Using VASP at the PBEsol level, the density, effective electron mass and volume per atom were computed for 6 crystals that contain oxygen, and the table below reports them.

```
crystal	structure	density (g/cm³)	electron mass (mₑ)	volume per atom (Å³)
Ca5Te4O	I4/mmm	4.3	0.439	28.3
Ca4BiAsO	Cmcm	4.5	0.231	24.1
ScGaCu2O4	P312	5.4	0.596	11.8
Ba3ZrTi2O9	Cmm2	6.1	0.614	13.5
TaNbAl2O8	Cmmm	6.1	0.850	10.3
Zr5HfSi2O16	I-4m2	6.3	2.367	10.4
```

As a broad tendency, the crystals with a higher density are also the ones with a larger effective electron mass, though not in every case. A counterexample appears with Ca4BiAsO and Ca5Te4O: with 4.5 g/cm³ against 4.3 g/cm³, Ca4BiAsO has the higher density, and still its effective electron mass is smaller, at 0.231 mₑ compared with 0.439 mₑ. The highest density in this set belongs to Zr5HfSi2O16 (6.3 g/cm³), and the lowest density belongs to Ca5Te4O (4.3 g/cm³). These calculations leave open whether all the crystals can be made, since some of them have so far existed only on paper.